# Calculated maximum gap near the Fermi level and maximum atomic spin moment of point defects in crystals that contain oxygen

The maximum gap near the Fermi level and maximum atomic spin moment of 10 point defects in crystals that contain oxygen were calculated with the unnamed plane-wave code at the PBEsol0 level and are collected in the table. The crystal structures had been relaxed beforehand with PBEsol.

```
crystal      crystal structure                                      defect  max. gap near the Fermi level (eV)  max. spin moment of an atom (μB)
Li2FeCoO4                 R-3m                  Cd-doped, cell of 32 atoms                                 1.4                              0.85
SnSiO4                      P2  Sn vacancy (site 1 of 2), cell of 35 atoms                                 2.2                              0.41
NiSb2O4               P4_2/mbc                Ni vacancy, cell of 27 atoms                                 2.3                              1.69
Al2GaInO6                   Cm                  Hg-doped, cell of 40 atoms                                 2.5                              0.35
ScFeO3                     R32                Sc vacancy, cell of 39 atoms                                 2.8                              3.97
Ba4Ti2PtO10               Cmce            H interstitial, cell of 35 atoms                                 3.1                              0.47
Li5TaO5                   C2/m                   W-doped, cell of 66 atoms                                 3.2                              0.40
NaLiNb2O6                   R3                  Cl-doped, cell of 40 atoms                                 3.4                              0.22
Mg3MnO4                   C2/m         Mg-on-Mn antisite, cell of 32 atoms                                 4.5                              4.20
Zr2HfGeO8                   Pm                  Sc-doped, cell of 24 atoms                                 4.9                              0.53
```

In this table there is no clear relation between maximum gap near the Fermi level and maximum atomic spin moment.